Volume per atom, density and bulk modulus of crystals that contain carbon

We calculated the volume per atom, density and bulk modulus for 7 crystals that contain carbon, using RPBE in GPAW 26.7.0, and collected the results in the table that follows.

| crystal | structure | volume per atom (Å³) | density (g/cm³) | bulk modulus (GPa) |
|---|---|---|---|---|
| GeC | rock salt | 10.65 | 6.60 | 175 |
| GeSiC2 | P4/mmm | 9.67 | 5.36 | 191 |
| TaC | zinc blende | 14.32 | 11.19 | 216 |
| SiC | rock salt | 8.52 | 3.91 | 241 |
| NbVC2 | P4/mmm | 10.42 | 6.69 | 285 |
| TaNbC2 | P4/mmm | 11.36 | 10.89 | 304 |
| TaC | rock salt | 11.37 | 14.09 | 316 |

If you run down the column, TaC (rock salt) has the highest density at 14.09 g/cm³, and SiC has the lowest at 3.91 g/cm³. The volume per atom and the density go the same way on the whole, in that the larger the one, the higher the other, as a rule rather than without fail. Compare GeC with NbVC2. The volume per atom is larger for GeC (10.65 Å³ against 10.42 Å³), but the density of GeC is lower (6.60 g/cm³ against 6.69 g/cm³). It helps to remember that density is the mean atomic mass over the volume per atom, and if the mass is in u and the volume in Å³, a factor of 1.6605 turns the result into g/cm³. Averaged over the 3 crystals that contain tantalum, the density is 12.06 g/cm³. For the remaining ones it is 5.64 g/cm³.